# A comparison of density of states near the Fermi level, surface energy and work function across films with (010) faces

This table summarises the density of states near the Fermi level, surface energy and work function of 12 films with (010) faces. The values are not measured but were calculated with PBEsol in the unnamed plane-wave code.

<table>
<tr><th>crystal</th><th>crystal structure</th><th>film</th><th>DOS within 0.2 eV of the Fermi level (states/eV per atom)</th><th>surface energy (J/m²)</th><th>work function (eV)</th></tr>
<tr><td>TiIrO4(010)</td><td>Cmmm</td><td>9.7 Å</td><td>0.516</td><td>1.014</td><td>5.73</td></tr>
<tr><td>NiPt3Si4(010)</td><td>P2_1/m</td><td>7.1 Å</td><td>0.369</td><td>1.777</td><td>4.80</td></tr>
<tr><td>TaWMo3(010)</td><td>Cm</td><td>6.7 Å</td><td>0.968</td><td>3.307</td><td>4.80</td></tr>
<tr><td>Pd5PtSi3(010)</td><td>Amm2</td><td>16.7 Å</td><td>0.221</td><td>1.733</td><td>4.79</td></tr>
<tr><td>FeCoNi(010)</td><td>Imm2</td><td>8.8 Å</td><td>1.175</td><td>2.816</td><td>4.77</td></tr>
<tr><td>PdSi(010)</td><td>Pnma</td><td>6.9 Å</td><td>0.364</td><td>1.617</td><td>4.71</td></tr>
<tr><td>TiNi2Pt2Mo(010)</td><td>Cm</td><td>4.1 Å</td><td>1.213</td><td>2.648</td><td>4.63</td></tr>
<tr><td>Cd5HgO6(010)</td><td>C2/m</td><td>5.0 Å</td><td>0.312</td><td>1.405</td><td>4.60</td></tr>
<tr><td>TaWMoP3(010)</td><td>Amm2</td><td>9.7 Å</td><td>0.656</td><td>2.734</td><td>4.51</td></tr>
<tr><td>TaNbC2(010)</td><td>C2/m</td><td>4.7 Å</td><td>0.617</td><td>3.645</td><td>4.16</td></tr>
<tr><td>HfTiN(010)</td><td>Cmmm</td><td>7.5 Å</td><td>0.934</td><td>2.821</td><td>3.61</td></tr>
<tr><td>MgSi(010)</td><td>P-1</td><td>17.3 Å</td><td>0.310</td><td>0.803</td><td>3.18</td></tr>
</table>

As a rule, though with some exceptions, the crystals with a higher surface energy are also those with a higher density of states near the Fermi level. One departure concerns TaNbC2(010) and TiNi2Pt2Mo(010). With a surface energy of 3.645 J/m², TaNbC2(010) exceeds TiNi2Pt2Mo(010) (2.648 J/m²), while its density of states near the Fermi level, at 0.617 states/eV per atom, is lower than that of TiNi2Pt2Mo(010), at 1.213 states/eV per atom. Of the crystals listed, TaNbC2(010) has the highest surface energy, at 3.645 J/m², and MgSi(010) the lowest surface energy, at 0.803 J/m².